## Table of mean nearest-neighbour distance, minimum optical phonon frequency and maximum zone-centre phonon frequency without LO shift: crystals of space group P-6m2

Listed below are 14 crystals of space group P-6m2 with their mean nearest-neighbour distance, minimum optical phonon frequency and maximum zone-centre phonon frequency without LO shift. All values were calculated with GFN1-xTB, using tblite 0.8.0.

\begin{tabular}{lrrr}
\hline
crystal & mean nearest-neighbour distance (Å) & min. optical phonon at Γ (cm⁻¹) & max. phonon at Γ, no LO shift (cm⁻¹) \\
\hline
NiRu11 & 2.67 & 26 & 219 \\
SiGe3 & 2.48 & 44 & 371 \\
W2Se3S & 2.49 & 16 & 415 \\
HfW3S8 & 2.45 & 15 & 425 \\
TaWMo2S8 & 2.44 & 12 & 441 \\
TaW2MoS8 & 2.43 & 13 & 443 \\
Ge3C & 2.14 & 44 & 777 \\
GaB3P2N2 & 1.83 & -228 & 930 \\
AlB5P6 & 1.99 & -468 & 1126 \\
B2PN & 1.72 & -474 & 1363 \\
FeB3N4 & 1.53 & -575 & 1479 \\
B6PN5 & 1.56 & -875 & 2027 \\
SnC11 & 1.63 & -1080 & 2429 \\
PbC11 & 1.69 & -1084 & 2446 \\
\hline
\end{tabular}

As a rule, though with exceptions, a crystal with a higher maximum zone-centre phonon frequency without LO shift here has a smaller mean nearest-neighbour distance. PbC11 and FeB3N4 are an exception. The maximum zone-centre phonon frequency without LO shift of PbC11, 2446 cm⁻¹, exceeds that of FeB3N4, 1479 cm⁻¹, yet the mean nearest-neighbour distance of PbC11 is larger: 1.69 Å against 1.53 Å. Mean maximum zone-centre phonon frequency without LO shift: 1884 cm⁻¹ for the 3 crystals that contain carbon, 840 cm⁻¹ for the rest. The table lists imaginary frequencies as negative values. Where one appears, the structure is not stable in this form.